Table of density of states near the Fermi level and work function: films that contain boron

For 9 films that contain boron, VASP calculations at the PBE level give the density of states near the Fermi level and work function shown below. The structures used here were relaxed with PBEsol in advance.

```
crystal       crystal structure    film  DOS within 0.2 eV of the Fermi level (states/eV per atom)  work function (eV)
TiB(001)                   Pnma   6.8 Å                                                      0.805                3.63
Ni2B(101)                I4/mcm   6.4 Å                                                      0.651                4.87
YB2(11-20)               P6/mmm   6.5 Å                                                      0.612                3.07
YNi2B2C(100)             I4/mmm   3.5 Å                                                      0.550                4.30
AlMoB(001)                 Cmcm   7.7 Å                                                      0.501                4.40
Ru2B3(10-10)           P6_3/mmc  10.0 Å                                                      0.334                5.01
RuOsB4(110)                Pmm2   7.3 Å                                                      0.300                5.36
RuB2(100)                  Pmmn  14.2 Å                                                      0.263                5.04
MoB4(110)                  Immm  10.1 Å                                                      0.241                5.03
```

By and large, the crystals with the larger work function are those with the lower density of states near the Fermi level. Against this tendency, the work function of Ni2B(101) exceeds that of YNi2B2C(100) (4.87 eV against 4.30 eV), while its density of states near the Fermi level is higher: 0.651 states/eV per atom against 0.550 states/eV per atom. The 3 entries that contain ruthenium average 0.299 states/eV per atom in density of states near the Fermi level, against 0.560 states/eV per atom for all other entries.